### Calculated volume per atom, transverse speed of sound, elastic constant C11 and Young's modulus of crystals of three elements

Using SevenNet-0 as implemented in SevenNet, we computed the volume per atom, transverse speed of sound, elastic constant C11 and Young's modulus of 14 crystals of three elements. The table below summarizes these values.

```
crystal                    volume per atom (Å³)  transverse speed of sound (km/s)  C11 (GPa)  Young's modulus (GPa)
Sc3GaN4 (P4/mmm)                           11.0                               5.0      406.1                  316.1
TiGeO3 (cubic perovskite)                  11.7                               4.3      360.3                  233.6
Zr2CO (R-3m)                               12.7                               3.4      321.9                  214.0
Co2Ru3Mo3 (R32)                            13.8                               2.4      347.1                  176.6
Sr2ClF3 (R3m)                              20.6                               2.3       84.2                   51.4
LiInO (P4/mmm)                             13.9                               2.3      127.4                   74.5
AlWN2 (P3m1)                               11.6                               2.2      220.9                  116.8
AlAuS2 (P6_3/mmc)                          20.1                               2.1       86.5                   66.2
Al4NiAg3 (R-3m)                            15.8                               2.1      133.2                   75.6
AlRu2Mo (P4/mmm)                           14.3                               2.0      311.8                  107.9
NaPF6 (R-3)                                13.7                               1.9       27.3                   22.6
NaInS (P4/mmm)                             28.3                               1.6       30.6                   23.1
In2SbAs (P-4m2)                            33.0                               1.6       57.4                   35.5
ZnHg2S3 (P3m1)                             24.7                               1.6       74.2                   41.4
```

The highest Young's modulus in the table belongs to Sc3GaN4 (316.1 GPa), and the lowest belongs to NaPF6 (22.6 GPa). As a rule, though not without exceptions, a higher Young's modulus goes along with a higher elastic constant C11 in this set. Compare Zr2CO with Co2Ru3Mo3. The Young's modulus is higher for Zr2CO (214.0 GPa against 176.6 GPa), but the elastic constant C11 of Zr2CO is lower (321.9 GPa against 347.1 GPa). The 3 crystals that contain sulfur have a mean Young's modulus of 43.6 GPa, while the others average 129.5 GPa.